Overview of Young's modulus and transverse speed of sound for crystals that contain titanium

For 12 crystals that contain titanium we calculated the Young's modulus and transverse speed of sound with PBEsol in the unnamed plane-wave code, and the results are in the table below.

| crystal | Young's modulus (GPa) | transverse speed of sound (km/s) |
|---|---|---|
| Ti2VMoN2 (Imm2) | 257.74 | 3.93 |
| TiNi4PbO8 (F-43m) | 108.00 | 2.39 |
| Ti2CuMo (P4/mmm) | 129.37 | 2.57 |
| TiMo2CN2 (P-6m2) | 581.56 | 5.49 |
| HfTiSi2S8 (I-4m2) | 117.84 | 3.48 |
| Ti2NbRu3 (P4/mmm) | 266.10 | 3.29 |
| Hf2TiSiO8 (I-4m2) | 210.96 | 3.40 |
| ZrTiO4 (Pmc2_1) | 57.59 | 2.72 |
| TiTa4Mo5 (P4/mmm) | 175.43 | 2.23 |
| Ti2TaW (Heusler) | 103.87 | 1.77 |
| TiTaVC3 (I4mm) | 529.28 | 4.98 |
| TiAlIrRu (P4mm) | 297.33 | 3.22 |

There is a rough trend that the transverse speed of sound is higher where the Young's modulus is higher. The trend breaks for TiTa4Mo5 and ZrTiO4. TiTa4Mo5 has a Young's modulus of 175.43 GPa and ZrTiO4 one of 57.59 GPa, yet the transverse speed of sound is 2.23 km/s for TiTa4Mo5 and 2.72 km/s for ZrTiO4, so lower for TiTa4Mo5. In terms of Young's modulus, ZrTiO4 sits at the low end with 57.59 GPa and TiMo2CN2 at the high end with 581.56 GPa. Averaged over the 3 crystals that contain oxygen, the Young's modulus is 125.52 GPa. For the rest it is 273.17 GPa.